Debye temperature, Young's modulus and volume per atom in crystals that contain zinc

The Debye temperature, Young's modulus and volume per atom shown here were calculated for 16 crystals that contain zinc with VASP at the LDA level.

```
crystal         structure  elastic Debye temperature (K)  Young's modulus (GPa)  volume per atom (Å³)
VZn3           Cu3Au type                            450                 204.80                 12.89
Mg3ZnO4              R-3m                            783                 281.19                  9.12
ZnCdSn2O6              R3                            388                 135.93                 11.83
ZnSnN2             P2_1/c                            413                 149.98                 13.70
MgZn3Se4            Pm-3m                            326                 104.93                 18.30
Zn3HgSe4            P-43m                            234                  67.67                 23.18
ZnCd2Hg3Te6            Cm                            157                  42.65                 32.26
ScZnAlO4              R3m                            615                 195.83                 10.50
ZnCdO2               P3m1                            277                  69.64                 13.43
TiZn3          Cu3Au type                            377                 141.98                 13.83
Zn2TeSe              P3m1                            249                  70.83                 24.37
Zn4SO7              F-43m                            398                  97.61                 11.20
ZnSe             wurtzite                            279                  79.61                 21.73
Zn2C         antifluorite                            529                 229.66                 10.94
ZnS           zinc blende                            369                  96.85                 18.68
ZnSe          zinc blende                            285                  81.81                 21.72
```

Most crystals with a higher Young's modulus also have a higher Debye temperature, with some exceptions. The trend does not always hold. TiZn3 has a higher Young's modulus than Zn4SO7 (141.98 GPa against 97.61 GPa), yet its Debye temperature is lower: 377 K compared with 398 K.